## Films that contain phosphorus: band gap and electron affinity

Calculated band gap and electron affinity for 9 films that contain phosphorus follow. Method: PBE+D4, program: CP2K. These calculations start from structures relaxed with PBEsol.

```
crystal	crystal structure	film	band gap (eV)	electron affinity (eV)
AlGaPN(11-20)	P3m1	3.5 Å	2.506	3.209
Al2InAs2P(010)	Cm	4.1 Å	1.928	3.575
Ca4P2O(100)	I4/mmm	4.5 Å	1.221	1.804
GaP(110)	zinc blende	15.4 Å	1.104	4.179
Ga2PN(11-20)	R3m	7.0 Å	1.042	4.246
InP(110)	zinc blende	18.7 Å	1.001	4.284
GaBP2(11-20)	P3m1	7.0 Å	0.969	4.249
BP(10-10)	wurtzite	8.3 Å	0.768	4.471
Al5As3P2(100)	Imm2	5.9 Å	0.242	5.247
```

Band gap ranges from 0.242 eV for Al5As3P2(100) to 2.506 eV for AlGaPN(11-20). Crystals with a larger band gap mostly have a smaller electron affinity. An exception: AlGaPN(11-20) has a larger band gap than Ca4P2O(100) (2.506 eV, 1.221 eV), while its electron affinity of 3.209 eV is larger than the 1.804 eV of Ca4P2O(100).